## Crystals that contain arsenic: bulk modulus, density of states near the Fermi level and minimum optical phonon frequency

The bulk modulus, density of states near the Fermi level and minimum optical phonon frequency given here for 10 crystals that contain arsenic are results of PBEsol calculations carried out with the unnamed code.

```
crystal	structure	bulk modulus (GPa)	DOS within 0.2 eV of the Fermi level (states/eV per atom)	min. optical phonon at Γ (cm⁻¹)
Ca3GeAs	Pm-3m	35	0.92	-29
In5Sb4As	R3m	45	0.05	25
Ca2In3As3	P4mm	44	0.28	46
LaFe2As2	I4/mmm	115	0.73	124
TaAsP	C2/m	163	0.10	129
Mo2SbAs	P-6m2	178	0.56	156
TaNbAsP	Imm2	196	0.16	158
Sc2AsSe	R-3m	90	0.41	162
Mo2AsN	P-6m2	265	0.55	179
Nb2AsP	P-6m2	186	0.22	209
```

Where the bulk modulus is higher, the minimum optical phonon frequency is usually higher too. TaAsP does not follow this tendency. Compared with Sc2AsSe, it has the higher bulk modulus (163 GPa against 90 GPa), but the lower minimum optical phonon frequency (129 cm⁻¹ against 162 cm⁻¹). A negative value in the table denotes an imaginary phonon frequency. Such a frequency indicates that the structure is not stable in this form.